Calculations with SevenNet 0.13.0 at the SevenNet-l3i5 level supply the distance to the site's neighbours and substitution energy of the 14 boron-doped crystals assembled in the table.

```
crystal    crystal structure                                                            defect  mean distance to neighbours (Å)  substitution energy (eV)
Si2GeSnC2               P3m1                                         B-doped, cell of 36 atoms                            1.980                     0.324
GaAlN2                    Cm                                         B-doped, cell of 32 atoms                            1.694                     0.650
Pb2TeS                  R-3m                                         B-doped, cell of 28 atoms                            2.768                     4.493
ZrHfTiN3                Imm2                                         B-doped, cell of 30 atoms                            2.265                     2.012
TiC                rock salt                                         B-doped, cell of 32 atoms                            2.208                     0.839
Zr2CN                   Pmmm  B-doped, +3% biaxial strain in the (100) plane, cell of 32 atoms                            2.376                     2.303
Ge3Sn                    R3m                                         B-doped, cell of 28 atoms                            2.244                     0.946
Mg2GeSnO6                 R3                                         B-doped, cell of 40 atoms                            2.014                     1.733
Zr4HfC2N3                 Cm                                         B-doped, cell of 30 atoms                            2.344                     0.784
ScZr3N4                Pm-3m                                         B-doped, cell of 32 atoms                            2.334                     2.364
GeSn             zinc blende                                         B-doped, cell of 32 atoms                            2.086                     0.827
MoSi4C5                 P3m1                                         B-doped, cell of 40 atoms                            1.750                     1.016
GaP              zinc blende                                         B-doped, cell of 54 atoms                            2.031                     1.201
Zr3CN2                I4/mmm                                         B-doped, cell of 30 atoms                            2.357                     2.030
```

The data suggest that the substitution energy is generally higher in crystals whose distance to the site's neighbours is larger. One departure from the trend concerns B-doped Zr4HfC2N3 and B-doped Mg2GeSnO6. Although the distance to the site's neighbours of B-doped Zr4HfC2N3 is larger, at 2.344 Å compared with 2.014 Å, its substitution energy is lower, 0.784 eV against 1.733 eV. The distance to the site's neighbours spans the range from 1.694 Å for B-doped GaAlN2 to 2.768 Å for B-doped Pb2TeS. A mean distance to the site's neighbours of 2.335 Å is found for the 5 crystals that contain zirconium, whereas the others reach an average of 2.086 Å.